## Interlayer binding energy and density of states near the Fermi level for sheets that contain selenium: calculated values

Listed below are 6 sheets that contain selenium with their interlayer binding energy and density of states near the Fermi level. All values were calculated with rev-vdW-DF2 in VASP 6.6.1.

```
crystal                                form  binding energy of the two layers (J/m²)  DOS within 0.2 eV of the Fermi level (states/eV per atom)
NbTeSe        turned 180°, Se over a hollow                                   0.4452                                                       1.01
TiSe2                  parallel, Se over Se                                   0.2482                                                       0.32
HfTeSe              turned 180°, Se over Te                                   0.2121                                                       0.22
HgGeSe2             turned 180°, Se over Hg                                   0.3011                                                       0.18
GeBiSbSe4  turned 180°, Se over a deeper Se                                   0.3214                                                       0.12
GeSb2Se4      parallel, Se over a deeper Se                                   0.3492                                                       0.12
```

A mean density of states near the Fermi level of 0.14 states/eV per atom is found for the 3 crystals that contain germanium, compared with 0.52 states/eV per atom for the rest. In this table, the density of states near the Fermi level does not follow the interlayer binding energy in any clear way.